Crystals that contain aluminium: effective electron mass, effective hole mass and minimum direct gap

Each row is one of 10 crystals that contain aluminium. The columns give the effective electron mass, effective hole mass and minimum direct gap. These are calculated values (LDA, CP2K 2026.2).

| crystal | structure | electron mass (mₑ) | hole mass (mₑ) | minimum direct gap (eV) |
|---|---|---|---|---|
| AlGa2In2As5 | Cm | 0.024 | 0.057 | 0.30 |
| AlGaInAs3 | Cm | 0.040 | 0.097 | 0.54 |
| Ga3AlAs4 | R3m | 0.043 | 0.102 | 0.67 |
| Al4GaSb5 | R3m | 0.079 | 0.144 | 0.73 |
| AlGa4N5 | I-4m2 | 0.209 | 0.442 | 2.23 |
| Al2NCl | Pmn2_1 | 0.267 | 0.372 | 0.82 |
| MgAlGaO4 | R3m | 0.307 | 1.055 | 2.97 |
| Al2GaBN4 | Pm | 0.382 | 0.714 | 3.98 |
| AlPN2 | C2/m | 0.568 | 0.961 | 1.66 |
| AlSe | P-6m2 | 0.717 | 0.380 | 2.00 |

As a rule, a larger effective hole mass comes with a larger minimum direct gap. There may be exceptions. Not all crystals follow it. AlPN2 has a larger effective hole mass than AlGa4N5, 0.961 mₑ versus 0.442 mₑ. Its minimum direct gap, however, is smaller: 1.66 eV versus 2.23 eV. Take the 3 crystals that contain arsenic. On average, their minimum direct gap is 0.50 eV. The other crystals average 2.06 eV. Whether all of these crystals can be made is not clear from these calculations. Some of them exist only on paper.